Using CP2K with PBE+D3, we calculated the band gaps for 14 crystals that contain zinc. The table shows what came out. We took the crystal structures as relaxed beforehand with PBEsol. The mean atomic mass in the table is not a result of the calculations. It follows directly from the formula.

```
crystal        structure  mean atomic mass (u)  band gap (eV)
MgZn4S5              R3m                    45           2.23
MgZn2O3             Immm                    34           1.67
MgZn2O3             P3m1                    34           1.25
MgZn4O5               Cm                    37           1.08
ZnCdTe2            I-42d                   108           0.94
ZnCd2Te3              Cm                   112           0.91
ZnCdTe2              R3m                   108           0.74
Mg2ZnHg2Te5           Cm                   115           0.69
CaZnCdO3            P3m1                    44           0.68
Mg2ZnCdO4         P4/mmm                    36           0.26
MgZnCdSe3           P3m1                    73           0.00
Sr3Ca3ZnAu2Hg       Amm2                   104           0.00
ZnGeN2               R3m                    42           0.00
ZnGaAuO4             R3m                    57           0.00
```

We see no clear link between the mean atomic mass and the band gap among these crystals.

Not every crystal in this set is necessarily one that can be made. Calculations like these do not settle that question, and some of the entries exist only on paper.